Using VASP with RPA@r2SCAN, we calculated the formation energies of 9 crystals that contain vanadium. The table summarizes the values. The structures used here come from an earlier relaxation with r2SCAN. No calculation was needed for the mean atomic mass, since it follows from the formula.

```
crystal,structure,mean atomic mass (u),formation energy (eV/atom)
TiVN2,R-3m,32,-1.419
VSnO4,Cmmm,39,-2.144
VSnO4,P-42_1m,39,-2.145
Sr2VO4,I4/mmm,41,-2.998
VWB4,Pmmm,46,-0.395
ZrTaVN3,P-6,61,-1.154
V3Mo,Fm-3m,62,-0.064
VMo,CsCl type,73,-0.096
V2FeW,Heusler,85,-0.055
```

The highest formation energy in the table belongs to V2FeW (-0.055 eV/atom), and the lowest belongs to Sr2VO4 (-2.998 eV/atom). In most cases, a higher mean atomic mass goes together with a higher formation energy. Compare Sr2VO4 and TiVN2: the mean atomic mass is higher for Sr2VO4 (41 u as opposed to 32 u), yet the formation energy of Sr2VO4 is lower, at -2.998 eV/atom against -1.419 eV/atom. The mean formation energy is -2.429 eV/atom for the 3 crystals that contain oxygen, and -0.530 eV/atom for all the others.